### Young's modulus and volume per atom of crystals of space group P1

Calculated Young's modulus and volume per atom of 18 crystals of space group P1 (PET-MAD-S 1.6, UPET 0.3.1). The mean atomic mass is not calculated but follows from the formula.

```
crystal         Young's modulus (GPa)  mean atomic mass (u)  volume per atom (Å³)
Zn3Cd3Te4SeS                       49                    96                 29.00
In8SbAs4PN2                        69                    87                 25.11
Zn4Cd8Te4Se3S5                     47                    86                 27.14
HfSn3TeSe2S5                       58                    82                 25.57
Ga4B2Sb5P                         113                    78                 23.15
AlGa2In2As5                        86                    77                 24.92
Si2Sn2Se7S                         33                    73                 28.55
AlGaIn6P8                          88                    65                 24.32
Al2Ga3InAs4P2                     100                    62                 22.85
Al10Sb5As4P                        85                    60                 25.79
AlBSbAs                           123                    59                 20.80
Si10Ge5Pb                         113                    53                 22.00
Li4Ge2Se5S                         37                    50                 23.12
Al2Ga3InAs2N4                     181                    49                 14.77
Al5SbAs2P2                        100                    47                 23.10
Ga2InB3As2P4                      157                    47                 17.24
Zn4Si2GeSnN8                      255                    39                 11.30
Y2Sc4AlGaN8                       292                    35                 11.72
```

- On the whole, the Young's modulus is lower where the volume per atom is larger.
- Compared with Li4Ge2Se5S, Al10Sb5As4P has the larger volume per atom (25.79 Å³ against 23.12 Å³), yet its Young's modulus of 85 GPa is higher than the 37 GPa of Li4Ge2Se5S.
- The Young's modulus is highest for Y2Sc4AlGaN8 (292 GPa) and lowest for Si2Sn2Se7S (33 GPa).